Calculations with r2SCAN in the unnamed code provided the lattice parameter c, mean nearest-neighbour distance, formation energy and c-axis Drude plasma energy for the 8 crystals of space group I-4m2 that contain carbon in the following table.

```
crystal   c (Å)  mean nearest-neighbour distance (Å)  formation energy (eV/atom)  c-axis Drude plasma energy (eV)
Ti2Mo2CN  8.466                                2.018                       −0.66                             3.25
Zr2Mo2CN  8.541                                2.087                       −0.53                             2.14
Ta2Mo2CN  8.024                                2.109                       −0.49                             4.56
TiMoC     8.529                                2.037                       −0.47                             3.12
TiWC      8.532                                2.046                       −0.43                             3.05
NbVC      8.493                                2.027                       −0.40                             2.75
VWC       8.051                                2.009                       −0.22                             2.16
WMoC      7.996                                2.080                       −0.06                             4.24
```

Where the c-axis Drude plasma energy is higher, the lattice parameter c is in most cases smaller. One case against the tendency: TiMoC, with a higher c-axis Drude plasma energy than VWC (3.12 eV against 2.16 eV), has a lattice parameter c of 8.529 Å, which is larger than the 8.051 Å of VWC. Split by whether they contain molybdenum, the crystals give mean values of c-axis Drude plasma energy of 3.46 eV for the 5 that do and 2.65 eV for those that do not.